## Results for crystals that contain tantalum: elastic constant C33, maximum zone-centre phonon frequency without LO shift, transverse speed of sound and elastic constant C44

For 8 crystals that contain tantalum we compute the elastic constant C33, maximum zone-centre phonon frequency without LO shift, transverse speed of sound and elastic constant C44 with PET-OMat-S in UPET 0.3.1. The table gives the values.

| crystal | structure | C33 (GPa) | max. phonon at Γ, no LO shift (cm⁻¹) | transverse speed of sound (km/s) | C44 (GPa) |
|---|---|---|---|---|---|
| TaSi5C6 | P31m | 393 | 809 | 5.19 | 116.58 |
| TaCr2WN2 | P4mm | 514 | 577 | 3.43 | 110.39 |
| TaVCN | P-6 | 607 | 787 | 3.63 | 138.01 |
| Ta3NbC2 | P3m1 | 435 | 632 | 2.87 | 84.00 |
| TaAlCu2 | P4mm | 151 | 307 | 2.38 | 107.84 |
| TiTaSi | P-62m | 237 | 473 | 3.26 | 112.40 |
| Ta3NbCo8 | P3m1 | 353 | 357 | 2.85 | 76.34 |
| Ta2WC3 | P-3m1 | 490 | 640 | 3.40 | 219.45 |

The elastic constant C44 spans from 76.34 GPa for Ta3NbCo8 to 219.45 GPa for Ta2WC3. The transverse speed of sound and the elastic constant C44 tend to move together: where the transverse speed of sound is higher, the elastic constant C44 is usually higher too. TaSi5C6 departs from this tendency. Its transverse speed of sound is higher than that of Ta2WC3 (5.19 km/s against 3.40 km/s), but its elastic constant C44 is lower (116.58 GPa against 219.45 GPa). For the 4 crystals that contain carbon, the mean elastic constant C44 is 139.51 GPa, compared with 101.74 GPa for the rest. TaCr2WN2 and Ta2WC3 have nearly the same transverse speed of sound (3.43 km/s and 3.40 km/s), but clearly different values of the elastic constant C44 (110.39 GPa and 219.45 GPa).